### Calculated effective hole mass and maximum zone-centre phonon frequency without LO shift for crystals of space group Amm2

I calculated the effective hole mass and maximum zone-centre phonon frequency without LO shift for 9 crystals of space group Amm2 with PBE, using the unnamed plane-wave code, and put the results in the table below. The mean atomic mass doesn't come out of the calculations at all. It is fixed by the formula.

```
crystal     hole mass (mₑ)  max. phonon at Γ, no LO shift (cm⁻¹)  mean atomic mass (u)
LiYZr2O6             1.786                                   763                 37.43
SnPN3                0.902                                  1049                 38.34
NaYZr2O6             1.749                                   757                 39.03
KLuTi2O6             1.574                                   743                 40.58
KYZr2O6              1.712                                   741                 40.64
VGe2SbO6             1.244                                   871                 41.40
RbLuTi2O6            1.635                                   725                 45.22
Zr2TiPb3O9           0.599                                   750                 66.39
TaAlPb2O6            0.506                                   698                 71.83
```

Crystals with a higher mean atomic mass mostly have a lower maximum zone-centre phonon frequency without LO shift, though not in every case. A case that breaks the pattern is VGe2SbO6. Its mean atomic mass is higher than that of NaYZr2O6 (41.40 u vs. 39.03 u), and still its maximum zone-centre phonon frequency without LO shift is higher, 871 cm⁻¹ against 757 cm⁻¹ for NaYZr2O6.